### Calculated density and volume per atom of crystals of three elements

For 11 crystals of three elements, the table gives the density and volume per atom, as calculated with HSE06 in VASP. The column of mean atomic mass is derived from the formula alone.

| crystal | density (g/cm³) | mean atomic mass (u) | volume per atom (Å³) |
|---|---|---|---|
| Li2ClF (P4/mmm) | 2.21 | 17.1 | 12.9 |
| Al2GaP3 (Imm2) | 2.93 | 36.1 | 20.5 |
| Al2GaP3 (I-4m2) | 2.93 | 36.1 | 20.5 |
| Ga3PN2 (P3m1) | 5.28 | 44.7 | 14.1 |
| GaAl3As4 (Amm2) | 4.09 | 56.3 | 22.9 |
| GaInP2 (P-4m2) | 4.47 | 61.6 | 22.9 |
| Al2InAs3 (Imm2) | 4.44 | 65.6 | 24.6 |
| LiTlSe2 (P-4m2) | 5.66 | 92.3 | 27.1 |
| CdHgS2 (P-4m2) | 6.09 | 94.3 | 25.7 |
| Cs2SnI6 (Fm-3m) | 4.58 | 127.3 | 46.1 |
| In2BiSb (P-4m2) | 6.31 | 140.1 | 36.9 |

The volume per atom tends to be larger where the mean atomic mass is higher. Ga3PN2 and Al2GaP3 (Imm2) go against this. Ga3PN2 has the higher mean atomic mass (44.7 u against 36.1 u), yet its volume per atom is smaller: 14.1 Å³ against 20.5 Å³. The largest volume per atom belongs to Cs2SnI6, at 46.1 Å³. The smallest belongs to Li2ClF, at 12.9 Å³. The 5 crystals that contain gallium have a mean volume per atom of 20.2 Å³, the others one of 28.9 Å³.